Here you find 17 sheets that contain selenium, each with its mean nearest-neighbour distance, energy above the bulk and layer spacing. These numbers come from PET-OMat-S+D3(BJ) calculations run in UPET 0.3.1.

```
crystal,form,mean nearest-neighbour distance (Å),energy above the bulk (J/m²),layer spacing (Å)
Hf2Sn2Se5S3,2 layers,2.6190,0.39,6.013
ZrHfSe2S2,2 layers,2.5851,0.44,5.920
MoSe2,3 layers,2.5266,0.56,6.357
Y2Se3,3 layers,2.7925,0.33,9.480
GaIn5Te2Se4,2 layers,2.6669,0.32,8.371
Ga3Se2S,2 layers,2.4097,0.29,7.891
HfSn2Se6,2 layers,2.6985,0.39,6.072
SnSe2,2 layers,2.7302,0.39,6.056
HfSe2,2 layers,2.6697,0.44,6.093
Bi2Te2Se,3 layers,3.0540,0.42,9.841
Sn2TeSe2S,2 layers,2.7153,0.38,6.392
GeAsSe,3 layers,2.4154,0.33,5.826
ZrSnSe2S2,3 layers,2.5973,0.39,5.914
ScAsTeSe2,3 layers,2.7156,0.77,9.338
PtSnSe3S,4 layers,2.5052,0.52,5.360
Bi2Se3,2 layers,2.9024,0.36,9.542
Sn3Se2S4,2 layers,2.6127,0.35,5.961
```

The energy above the bulk is highest for ScAsTeSe2 (0.77 J/m²) and lowest for Ga3Se2S (0.29 J/m²). There is no clear connection between the energy above the bulk and the layer spacing of these crystals.